Computed defect formation energy and outward shift of the neighbours across point defects in crystals that contain gallium

For 13 point defects in crystals that contain gallium, defect formation energy and outward shift of the neighbours were computed with MACE 0.3.16 at the MACE-MPA-0 level and are collected below.

```
crystal,crystal structure,defect,defect formation energy (eV),mean outward shift of neighbours (Å)
AlGa3AsP3,P3m1,"Ga vacancy (next to 3 As and 1 P), cell of 31 atoms",2.732,-0.3
Al2GaInSe4,–,"Se vacancy (next to 2 Al and 1 Ga), sheet, cell of 31 atoms",3.097,-0.2
Al5Ga3AsP7,R3m,"Ga vacancy (site 2 of 3), cell of 47 atoms",3.295,-0.1
AlGa5N6,Cm,"N vacancy (site 1 of 6), cell of 35 atoms",4.561,-0.1
NbGaC2,P6_3mc,"C vacancy (next to 1 Ga and 3 Nb), cell of 31 atoms",0.580,0.0
Al6Ga,C2/m,"Al vacancy (next to 12 Al), cell of 34 atoms",0.669,0.0
GaInSbP,P3m1,"In-on-Sb antisite, cell of 36 atoms",0.981,0.0
GaAlP2,R3m,"Al-on-Ga antisite (site 1 of 2), −2.4% biaxial strain in the (0001) plane, cell of 32 atoms",-0.416,0.0
YSc4GaN6,P2/m,"Y-on-Sc antisite (site 1 of 2), cell of 24 atoms",0.720,0.1
MnGa4,Im-3m,"Ga vacancy, cell of 29 atoms",1.181,0.1
Ga5In2As7,Cm,"In-on-As antisite (site 2 of 7), cell of 28 atoms",1.576,0.1
Al3GaP4,P-43m,"Al-on-P antisite, cell of 32 atoms",2.823,0.1
ScGa2InO6,P3m1,"O vacancy (next to 4 Ga), cell of 29 atoms",4.023,0.3
```

The highest defect formation energy in the table belongs to the N vacancy in AlGa5N6 (4.561 eV), the lowest to the Al-on-Ga antisite in GaAlP2 (-0.416 eV). Within this table, outward shift of the neighbours gives little indication of defect formation energy. Here the defects carry no charge, and their energies assume atoms are exchanged with the pure elements.